For each of 6 films that contain zinc, the table gives the ionisation energy and band gap as calculated with PBEsol+D3(BJ) in SIESTA 5.4.2.

| crystal | crystal structure | film | ionisation energy (eV) | band gap (eV) |
|---|---|---|---|---|
| ZnHgF4(100) | Cmmm | 3.5 Å | 6.64 | 0.9 |
| Zn3Cd2S5(11-20) | R3m | 5.9 Å | 6.16 | 2.5 |
| Zn3SeS2(010) | Imm2 | 11.6 Å | 5.86 | 2.2 |
| ZnO(100) | P4_2/mnm | 5.5 Å | 5.54 | 1.7 |
| MgZnO2(11-20) | P3m1 | 4.9 Å | 5.53 | 2.4 |
| Mg4ZnO5(001) | Immm | 14.8 Å | 4.30 | 1.9 |

The highest ionisation energy belongs to ZnHgF4(100) and the lowest ionisation energy to Mg4ZnO5(001). Sorting by ionisation energy does not bring the band gap into any clear order. Averaged over the 3 crystals that contain oxygen, the ionisation energy is 5.12 eV. The remaining crystals average 6.22 eV.